# Results for crystals that contain indium: Debye temperature, formation energy, Poisson's ratio and Young's modulus

The table lists 9 crystals that contain indium with their Debye temperature, formation energy, Poisson's ratio and Young's modulus. All values were calculated with PBEsol in the unnamed code.

| crystal | structure | elastic Debye temperature (K) | formation energy (eV/atom) | Poisson's ratio | Young's modulus (GPa) |
|---|---|---|---|---|---|
| MgGaInO4 | Imma | 510.21 | −2.043 | 0.310 | 175.7 |
| In2Se2S | P1 | 174.33 | −0.516 | 0.264 | 32.4 |
| Ga3InN4 | P3m1 | 527.02 | −0.382 | 0.283 | 220.8 |
| AlGaIn3As5 | Cm | 275.04 | −0.257 | 0.280 | 80.6 |
| Ga3In2AsN4 | P1 | 428.22 | −0.193 | 0.292 | 165.7 |
| GaIn5SbAs5 | P3m1 | 232.90 | −0.152 | 0.296 | 65.9 |
| AlIn3BiAs3 | Amm2 | 208.50 | −0.106 | 0.317 | 56.1 |
| In3Ru2Pb | Pmna | 279.90 | 0.089 | 0.285 | 137.4 |
| Al2GaInB2Sb6 | C2 | 273.32 | 0.218 | 0.280 | 80.7 |

At the top of the range in Young's modulus is Ga3InN4, with 220.8 GPa. At the bottom is In2Se2S, with 32.4 GPa. The Debye temperature and the Young's modulus tend to rise together. A higher Debye temperature usually comes with a higher Young's modulus.

AlGaIn3As5 and Al2GaInB2Sb6 go against this. AlGaIn3As5 has a higher Debye temperature (275.04 K against 273.32 K), yet its Young's modulus is lower (80.6 GPa against 80.7 GPa). The 3 crystals that contain aluminium have a mean Young's modulus of 72.5 GPa. The others have a mean of 133.0 GPa.